Below, 21 crystals of four elements are listed together with their minimum direct gaps, which were obtained from G0W0@PBE calculations in VASP. The structures used here had been relaxed beforehand with PBE. It should be kept in mind that the mean atomic mass is given by the formula alone. These calculations do not establish that all of the crystals can be made. Some of them exist only on paper.

```
crystal,mean atomic mass (u),minimum direct gap (eV)
ZrSi2GeO8 (Pm),29.00,3.41
Na2GaCoO4 (P-3m1),29.83,1.99
LiNiIO6 (P312),32.06,2.48
Ca2TaAlO6 (P4/mmm),38.41,4.03
Ca2ZrSnO6 (P4/mmm),38.61,4.47
YAl2InN4 (P3m1),39.21,2.30
Sc2GaInN4 (P-42m),41.31,2.65
Sr2TiSnO6 (I4/m),43.78,4.63
NaLaZr2O6 (P4/mmm),44.03,4.74
K2TaNbO6 (Fm-3m),44.80,2.64
KTiAsCl2 (P-6m2),46.56,1.37
Sr2ZrSnO6 (P4/mmm),48.12,4.24
AlGaInP3 (Imm2),50.74,2.11
HfAl2PbO6 (Imm2),53.56,4.94
Sr2ZrHfO6 (Amm2),54.09,5.47
Sr2HfSnO6 (Fm-3m),56.84,5.32
Ba2ZrSnO6 (Fm-3m),58.06,5.43
NaLiIr2O4 (P2/m),59.80,2.69
TiSnPb2O6 (Fm-3m),67.70,3.79
AlGa2SbAs2 (I-4m2),73.01,0.85
ScTaPb2O6 (Pmm2),73.63,3.43
```

The mean atomic mass does not follow the minimum direct gap in any clear way here. Among the crystals, 16 contain oxygen. Their mean minimum direct gap is 3.98 eV, against 1.86 eV for the remainder.